The table lists the band gap, bulk modulus, volume per atom and density of 6 crystals that contain fluorine. All values were calculated with WC in ABINIT.

\begin{tabular}{lrrrr}
\hline
crystal & band gap (eV) & bulk modulus (GPa) & volume per atom (Å³) & density (g/cm³) \\
\hline
BaF2 (fluorite) & 6.929 & 61 & 19.44 & 4.992 \\
CsMgF3 (cubic perovskite) & 6.858 & 69 & 14.69 & 4.841 \\
KMgF3 (cubic perovskite) & 7.120 & 71 & 12.78 & 3.128 \\
RbMgF3 (cubic perovskite) & 7.109 & 71 & 13.48 & 4.109 \\
CaF2 (fluorite) & 7.381 & 86 & 13.24 & 3.264 \\
MgAgF3 (cubic perovskite) & 1.896 & 88 & 12.02 & 5.224 \\
\hline
\end{tabular}

MgAgF3 has the highest bulk modulus in the table, at 88 GPa. BaF2 has the lowest bulk modulus, at 61 GPa. The bulk modulus mostly goes down as the volume per atom goes up.

Compare CaF2 and KMgF3. The volume per atom is 13.24 Å³ for CaF2 and 12.78 Å³ for KMgF3, so CaF2 has the larger volume per atom. Still, its bulk modulus of 86 GPa is higher than the 71 GPa of KMgF3. The volume per atom of RbMgF3 (13.48 Å³) is close to that of CaF2 (13.24 Å³). Their bulk modulus, however, differs clearly, at 71 GPa against 86 GPa.